Ionisation energy, minimum direct gap and electron affinity for a set of films that contain silicon

The table lists the ionisation energy, minimum direct gap and electron affinity of 12 films that contain silicon, calculated with PBE in GPAW.

```
crystal        crystal structure              film  ionisation energy (eV)  minimum direct gap (eV)  electron affinity (eV)
TiSiO4(010)                 Cmmm             9.6 Å                    7.34                     0.62                   6.722
Y2Si2O7(110)                C2/m            10.8 Å                    6.26                     4.18                   2.078
ZnSiN2(11-20)                R3m             7.6 Å                    5.52                     1.21                   4.306
Si3GeC2(100)                Imm2             8.1 Å                    5.14                     0.36                   4.888
Si5Ge(100)                 I-4m2   3.9 Å, H-capped                    5.08                     2.09                   2.992
SiC(110)             zinc blende  10.9 Å, H-capped                    5.08                     1.90                   3.264
MgSiAs2(110)               I-42d             6.3 Å                    5.05                     0.39                   4.661
SiGe3Sn2(010)                 Cm   4.3 Å, H-capped                    4.98                     1.97                   3.295
TiSiC2(10-10)             P6_3mc             8.4 Å                    4.92                     0.67                   4.276
SiGe2(100)                Pmn2_1   8.0 Å, H-capped                    4.59                     1.25                   3.336
Si2Ge(100)                  C2/m  17.7 Å, H-capped                    4.53                     0.88                   3.731
BaSiN2(001)                 Cmce             7.7 Å                    2.98                     1.76                   1.348
```

Crystals with a larger electron affinity mostly have a smaller minimum direct gap. Exceptions exist. For Si5Ge(100), the electron affinity is 2.992 eV and the minimum direct gap 2.09 eV, for BaSiN2(001) they are 1.348 eV and 1.76 eV, so the electron affinity of Si5Ge(100) is larger while its minimum direct gap is larger. At 4.18 eV, the minimum direct gap of Y2Si2O7(110) is the largest in the table. At 0.36 eV, that of Si3GeC2(100) is the smallest.